**Heat capacity at 300 K and linear thermal expansion coefficient at 300 K of crystals of three elements**

The table lists the heat capacity at 300 K and linear thermal expansion coefficient at 300 K of 19 crystals of three elements, calculated with PET-OMAD-S in UPET 0.3.1.

```
crystal                    isobaric heat capacity at 300 K (J/(K·mol of atoms))  linear thermal expansion at 300 K (×10⁻⁶/K)
Rb2PdC2 (P-3m1)                                                           21.66                                           21
Lu2ZrB6 (R-3m)                                                            18.83                                           21
CsCaH3 (cubic perovskite)                                                 16.92                                           18
Li2GaPt (F-43m)                                                           22.34                                           17
YInPd2 (Heusler)                                                          25.19                                           16
NiSiGe (half-Heusler)                                                     23.12                                           13
TiAlNi2 (Heusler)                                                         23.39                                           13
BeSnSb2 (I-42d)                                                           22.58                                            8
TiCoSi (Pnma)                                                             21.72                                            8
Lu2YB6 (R-3m)                                                             18.20                                            8
HfPtSi (half-Heusler)                                                     23.36                                            7
MgGeO3 (R-3)                                                              18.15                                            7
YMg2B6 (R-3m)                                                             17.00                                            7
In3BSb4 (P-43m)                                                           23.44                                            7
SnSiO4 (I4_1/a)                                                           17.13                                            7
Zn3HgSe4 (P-43m)                                                          23.94                                            6
ZrTi3O8 (C222)                                                            19.03                                            6
TaCo2Rh (P4/mmm)                                                          23.39                                            6
Zr3HfC4 (Pm-3m)                                                           19.16                                            5
```

Knowing the heat capacity at 300 K of a crystal in this table says little about its linear thermal expansion coefficient at 300 K. Of all entries, YInPd2 has the highest heat capacity at 300 K, at 25.19 J/(K·mol of atoms), and CsCaH3 the lowest, at 16.92 J/(K·mol of atoms). Compare Lu2ZrB6 and Zr3HfC4: heat capacity at 300 K 18.83 J/(K·mol of atoms) and 19.16 J/(K·mol of atoms), linear thermal expansion coefficient at 300 K 21 ×10⁻⁶/K and 5 ×10⁻⁶/K. Similar in one, clearly apart in the other.